## Distance to the site's neighbours, change in volume per atom and maximum atomic spin moment calculated for point defects in crystals that contain aluminium

The table contains 13 point defects in crystals that contain aluminium together with their distance to the site's neighbours, change in volume per atom and maximum atomic spin moment, which were calculated with PBEsol in VASP.

| crystal | crystal structure | defect | mean distance to neighbours (Å) | change in volume (%) | max. spin moment of an atom (μB) |
|---|---|---|---|---|---|
| LiAlO2 | R-3m | 7.69% Cd, +1% biaxial strain in the (0001) plane | 2.1466 | 0.952 | 0.13 |
| AlGa3O6 | Cm | 16.7% Zn | 2.0679 | 1.116 | 0.13 |
| KAlGeO4 | P31c | Ga-doped, cell of 42 atoms | 1.8311 | 0.847 | 0.15 |
| ScAl2GaO6 | Imm2 | P-doped, cell of 40 atoms | 2.3107 | 4.827 | 0.27 |
| TaNbAl2O8 | Cm | 12.5% P | 2.3070 | 9.086 | 0.31 |
| AlNi | R-3m | 25% Co | 2.5866 | -0.531 | 0.37 |
| Mn2AlB2 | Cmmm | 10% C | 1.6802 | 0.048 | 0.50 |
| CeAl2 | cubic Laves | Ga-doped, cell of 24 atoms | 2.7837 | -0.313 | 0.60 |
| YAlO3 | R32 | 12.5% Ti | 2.0618 | -2.097 | 0.72 |
| Al3NiPtRh | P4mm | 16.7% Fe | 2.6918 | -0.604 | 2.88 |
| NbAlNi2 | Heusler | Mn-doped, cell of 32 atoms | 2.5654 | -0.980 | 3.39 |
| AlFeBi2O6 | R3 | Ti-doped, cell of 40 atoms | 2.0353 | -2.043 | 3.90 |
| Al2CoO4 | spinel | Mn-doped, cell of 28 atoms | 1.9811 | 0.900 | 4.30 |

When the crystals were compared, those with a larger change in volume per atom mostly had a smaller maximum atomic spin moment. An exception to this was Mn-doped Al2CoO4: its change in volume per atom (0.900 %) was larger than that of AlNi with 25% Co (-0.531 %), but its maximum atomic spin moment (4.30 μB) was larger than that of AlNi with 25% Co (0.37 μB). A second departure from the tendency appeared for TaNbAl2O8 with 12.5% P against LiAlO2 with 7.69% Cd. The larger change in volume per atom belonged to TaNbAl2O8 with 12.5% P (9.086 %, compared with 0.952 % for LiAlO2 with 7.69% Cd), but the maximum atomic spin moment we calculated for TaNbAl2O8 with 12.5% P (0.31 μB) is larger than that for LiAlO2 with 7.69% Cd (0.13 μB).